The following table gives change in volume per atom, density of states near the Fermi level and distance to the site's neighbours for each of 17 point defects in crystals that contain nitrogen, as calculated at the r2SCAN level in VASP 6.6.1.

| crystal | crystal structure | defect | change in volume (%) | DOS within 0.4 eV of the Fermi level (states/eV per atom) | mean distance to neighbours (Å) |
|---|---|---|---|---|---|
| V2CN | P4/mmm | P-doped, cell of 32 atoms | 3.69 | 0.66 | 2.28 |
| Ti2NbVN4 | Pmmm | 12.5% H | -1.25 | 0.54 | 2.12 |
| HfTiVN3 | P-3m1 | 25% Zr | 2.11 | 0.51 | 2.26 |
| Sc3InN | Pm-3m | P-doped, cell of 40 atoms | 3.68 | 0.47 | 2.41 |
| Hf2VN3 | P-3m1 | 8.33% Zr | 0.14 | 0.44 | 2.26 |
| TaNbCN | Pmm2 | 25% O | 0.12 | 0.43 | 2.28 |
| W3Mo5N8 | P-6m2 | 4.17% P | 1.87 | 0.39 | 2.31 |
| Hf4Ti3N7 | R-3m | 14.3% O | 0.25 | 0.38 | 2.27 |
| Ti4CN3 | R-3m | Cl-doped, cell of 32 atoms | 3.26 | 0.36 | 2.38 |
| ZrHf3N4 | P4/mmm | O-doped, cell of 32 atoms | 0.05 | 0.32 | 2.33 |
| ZrHf4N5 | Immm | 10% O | 0.13 | 0.30 | 2.34 |
| Zr5Hf3N8 | P-6m2 | 16.7% Ti | -0.98 | 0.25 | 2.22 |
| Ti4C3N | Pm-3m | S-doped, cell of 32 atoms | 3.42 | 0.25 | 2.33 |
| NbWCN | Pmma | 25% Mo | -0.06 | 0.23 | 2.22 |
| Zr2Hf2C3N | R-3m | Pb-doped, cell of 32 atoms | 2.25 | 0.19 | 2.46 |
| MgMnMo2N4 | P-3m1 | 6.25% C | -0.45 | 0.17 | 2.15 |
| ScN | rock salt | 6.25% Zr | 0.22 | 0.07 | 2.24 |

- Of all entries, Ti2NbVN4 with 12.5% H shows the smallest change in volume per atom, -1.25 %, and P-doped V2CN the largest, 3.69 %.
- The distance to the site's neighbours and the change in volume per atom tend to rise together: a larger distance to the site's neighbours usually comes with a larger change in volume per atom.
- Not every pair follows the rule. For O-doped ZrHf3N4 the distance to the site's neighbours is 2.33 Å and for HfTiVN3 with 25% Zr it is 2.26 Å, yet the change in volume per atom of O-doped ZrHf3N4 (0.05 %) is smaller than that of HfTiVN3 with 25% Zr (2.11 %).
- P-doped V2CN and Hf4Ti3N7 with 14.3% O have nearly the same distance to the site's neighbours (2.28 Å and 2.27 Å), but their change in volume per atom differs clearly: 3.69 % against 0.25 %.